### Values of formation energy and density of states near the Fermi level in a set of crystals of three elements

The table lists the formation energy and density of states near the Fermi level of 7 crystals of three elements, calculated with PBEsol in Quantum ESPRESSO. The mean atomic mass is taken from the formulas. It is not an output of the calculations.

\begin{tabular}{lrrr}
\hline
crystal & mean atomic mass (u) & formation energy (eV/atom) & DOS within 0.2 eV of the Fermi level (states/eV per atom) \\
\hline
Ta4Ru2N3 (C2/m) & 108 & -0.70 & 0.596 \\
ZrTiGe2 (Pmmn) & 71 & -0.61 & 0.406 \\
NiPd2Si6 (Immm) & 49 & -0.33 & 0.292 \\
SnPb4Se5 (I-4m2) & 134 & -0.28 & 0.234 \\
Al2Cu2Rh (R3m) & 57 & -0.20 & 0.467 \\
NbWMo3 (Fmm2) & 113 & -0.05 & 0.504 \\
MoSiC2 (P6\_3mc) & 37 & 0.28 & 0.346 \\
\hline
\end{tabular}

The density of states near the Fermi level is highest for Ta4Ru2N3, at 0.596 states/eV per atom, and lowest for SnPb4Se5, at 0.234 states/eV per atom. Knowing the formation energy of a crystal here says little about its density of states near the Fermi level.